The table lists the band gap, formation energy and mean nearest-neighbour distance of 6 crystals that contain platinum, calculated with revTPSS in VASP.

| crystal | structure | band gap (eV) | formation energy (eV/atom) | mean nearest-neighbour distance (Å) |
|---|---|---|---|---|
| ZrPtSi | half-Heusler | 1.29 | -0.99 | 2.63 |
| HfPtSi | half-Heusler | 1.24 | -0.97 | 2.61 |
| TiPtSi | half-Heusler | 0.96 | -0.89 | 2.53 |
| PtW | Pmma | 0.00 | -0.26 | 2.72 |
| ZnPt | NiAs type | 0.00 | -0.15 | 2.53 |
| PtIr | CsCl type | 0.00 | 0.41 | 2.68 |

A larger band gap mostly goes with a lower formation energy. Going down the group in TiPtSi 0.96 eV, ZrPtSi 1.29 eV, HfPtSi 1.24 eV, the band gap does not change in one direction.